Calculated densities of states near the Fermi level of crystals that contain silicon

I calculated the densities of states near the Fermi level of 15 crystals that contain silicon with rVV10, using VASP, and collected the results in the table below. The structures used here had already been relaxed with r2SCAN. The mean atomic mass is not a result of the calculations. It follows directly from each formula.

| crystal | structure | DOS within 0.2 eV of the Fermi level (states/eV per atom) | mean atomic mass (u) |
|---|---|---|---|
| HfTa2Nb2Si5 | R3m | 0.51 | 87 |
| TaSiC2 | R3m | 0.39 | 58 |
| TiSi2 | Cmcm | 0.27 | 35 |
| NbWSi2Ge2 | C2/m | 0.26 | 80 |
| SiSn2C5 | R3m | 0.07 | 41 |
| SiSn2Pb5 | R3m | 0.25 | 163 |
| Ba3Al2Si2 | Immm | 0.52 | 75 |
| SiSn3 | I-42d | 0.51 | 96 |
| Si7Pb3 | R3m | 0.08 | 82 |
| Ni4Si3Ge | R3 | 0.35 | 49 |
| W2MoSi5Ge | Cm | 0.10 | 75 |
| TiSi | Cmmm | 0.59 | 38 |
| HfSi | Pnma | 0.23 | 103 |
| NiPtSi2 | Pmn2_1 | 0.29 | 77 |
| HfTi3Si4 | Pmmm | 0.53 | 54 |

- The density of states near the Fermi level ranges from 0.07 states/eV per atom for SiSn2C5 up to 0.59 states/eV per atom for TiSi.
- I could not find a clear link between the mean atomic mass and the density of states near the Fermi level in these data.
- I split the table into the 3 crystals that contain titanium and the others. The mean density of states near the Fermi level is 0.46 states/eV per atom for the first group and 0.30 states/eV per atom for the second.